The table lists the product of resistivity and mean free path and lattice parameter a of 6 crystals of space group R3m, calculated with r2SCAN in VASP.

```
crystal	resistivity × mean free path (×10⁻¹⁶ Ω m²)	a (Å)
In2AsN	61.20	3.899
In2SbN	26.73	3.950
Hf2PC	17.26	3.694
WGeC2	15.78	3.183
TiNbC	10.28	3.115
VWCN	9.38	3.028
```

As a rule, the crystals with the larger product of resistivity and mean free path are also those whose lattice parameter a is larger. One counterexample is In2AsN, whose product of resistivity and mean free path of 61.20 ×10⁻¹⁶ Ω m² is larger than that of In2SbN (26.73 ×10⁻¹⁶ Ω m²), although its lattice parameter a, 3.899 Å, is smaller than the 3.950 Å of In2SbN. The product of resistivity and mean free path ranges from 9.38 ×10⁻¹⁶ Ω m² for VWCN to 61.20 ×10⁻¹⁶ Ω m² for In2AsN.